## Distance to the site's neighbours and maximum gap near the Fermi level of tin-doped crystals

For 9 tin-doped crystals I calculated the distance to the site's neighbours and maximum gap near the Fermi level with PBE+D3(BJ), using the unnamed plane-wave code, and collected the results below.

```
crystal     crystal structure                      defect  mean distance to neighbours (Å)  max. gap near the Fermi level (eV)
Bi2SeO5                  Aem2  Sn-doped, cell of 32 atoms                           1.9964                               1.516
SiS2                     Ibam  Sn-doped, cell of 48 atoms                           2.4003                               2.272
Bi2SO5                   Aem2  Sn-doped, cell of 32 atoms                           2.5642                               1.427
Ga3InSe2S2               P3m1  Sn-doped, cell of 32 atoms                           2.6185                               0.469
Al8Se5S3                 P3m1  Sn-doped, cell of 48 atoms                           2.6455                               0.855
Ga3InSe3S                P3m1  Sn-doped, cell of 32 atoms                           2.6924                               0.220
GaIn2Se3                   P1  Sn-doped, cell of 36 atoms                           2.7480                               0.208
Al4TeSeS2                P3m1  Sn-doped, cell of 32 atoms                           2.7591                               0.360
BiSb3Te3S3                R3m  Sn-doped, cell of 30 atoms                           2.7952                               0.559
```

Sn-doped SiS2 has the largest maximum gap near the Fermi level in the table at 2.272 eV, and Sn-doped GaIn2Se3 the smallest at 0.208 eV. On the whole, maximum gap near the Fermi level goes down as distance to the site's neighbours goes up: where the distance to the site's neighbours is larger, the maximum gap near the Fermi level tends to be smaller. This does not hold for Sn-doped BiSb3Te3S3 and Sn-doped Ga3InSe3S, though: the distance to the site's neighbours of Sn-doped BiSb3Te3S3 is larger (2.7952 Å compared with 2.6924 Å), yet its maximum gap near the Fermi level is larger than that of Sn-doped Ga3InSe3S (0.559 eV compared with 0.220 eV).